This table covers 6 crystals that contain titanium. The density of states near the Fermi level and maximum atomic spin moment shown for each were calculated with revTPSS, with VASP as the code.

| crystal | DOS within 0.2 eV of the Fermi level (states/eV per atom) | max. spin moment of an atom (μB) |
|---|---|---|
| Ti3Al3Ru2 (Pmm2) | 0.76 | 0.29 |
| TiMo (P4/mmm) | 1.24 | 0.24 |
| LiTiTe2 (P-3m1) | 0.42 | 0.75 |
| TiCrCN (R3m) | 0.51 | 2.18 |
| TiNbCrN3 (P3m1) | 0.35 | 2.46 |
| TiCo (CsCl type) | 0.73 | 1.01 |

Looking at the density of states near the Fermi level, TiMo comes out on top with 1.24 states/eV per atom, and TiNbCrN3 comes last with 0.35 states/eV per atom. There is a tendency for a higher density of states near the Fermi level to come with a smaller maximum atomic spin moment, with some exceptions. One exception is TiCrCN compared with LiTiTe2: TiCrCN has the higher density of states near the Fermi level of the two (0.51 states/eV per atom against 0.42 states/eV per atom), yet its maximum atomic spin moment is larger (2.18 μB against 0.75 μB).